### Results for crystals that contain aluminium: birefringence, maximum zone-centre phonon frequency without LO shift and formation energy

The table lists the birefringence, maximum zone-centre phonon frequency without LO shift and formation energy of 6 crystals that contain aluminium. I calculated all values with PBEsol in VASP 6.6.1.

```
crystal            birefringence, extraordinary less ordinary index  max. phonon at Γ, no LO shift (cm⁻¹)  formation energy (eV/atom)
AlN (zinc blende)                                             0.000                                   652                      −1.498
ScAl2InO6 (P-3m1)                                            −0.068                                   774                      −2.878
AlPO4 (P3_121)                                                0.010                                  1199                      −2.726
CsAlSe2 (Fd-3m)                                               0.000                                   374                      −0.820
LuAlO3 (P3m1)                                                −0.079                                   747                      −3.231
KAlSiO4 (P31c)                                               −0.004                                  1101                      −2.859
```

Crystals with a higher birefringence mostly have a higher formation energy as well. AlPO4 does not follow this: its birefringence is higher than that of CsAlSe2 (0.010 against 0.000), yet its formation energy is lower (−2.726 eV/atom against −0.820 eV/atom).